Volume per atom and maximum zone-centre phonon frequency without LO shift in crystals of space group R3m

For 11 crystals of space group R3m, the volume per atom and maximum zone-centre phonon frequency without LO shift given below were calculated with MACE-MPA-0 using MACE 0.3.16.

| crystal | volume per atom (Å³) | max. phonon at Γ, no LO shift (cm⁻¹) |
|---|---|---|
| AlFe3N4 | 10.1 | 569.99 |
| HfTi6C2N5 | 10.1 | 678.73 |
| GaAsO3 | 13.3 | 712.98 |
| HfTaSiC | 14.7 | 458.91 |
| Si3CO8 | 15.3 | 1326.89 |
| Cu4SiP10 | 16.8 | 412.18 |
| InBSbP | 22.3 | 519.66 |
| Hf4SeS7 | 23.7 | 324.22 |
| ZnHg4S5 | 25.7 | 286.84 |
| ZnSnSeS | 28.5 | 271.08 |
| Ba4GeTe4Se | 39.3 | 137.43 |

Among these crystals the maximum zone-centre phonon frequency without LO shift is highest for Si3CO8 (1326.89 cm⁻¹) and lowest for Ba4GeTe4Se (137.43 cm⁻¹). Maximum zone-centre phonon frequency without LO shift and volume per atom tend to move in opposite directions, a higher maximum zone-centre phonon frequency without LO shift mostly going with a smaller volume per atom. Si3CO8 departs from this: its maximum zone-centre phonon frequency without LO shift is higher than that of AlFe3N4 (1326.89 cm⁻¹ against 569.99 cm⁻¹), yet its volume per atom is larger (15.3 Å³ against 10.1 Å³). The 3 crystals that contain carbon have a mean maximum zone-centre phonon frequency without LO shift of 821.51 cm⁻¹, the others one of 404.30 cm⁻¹.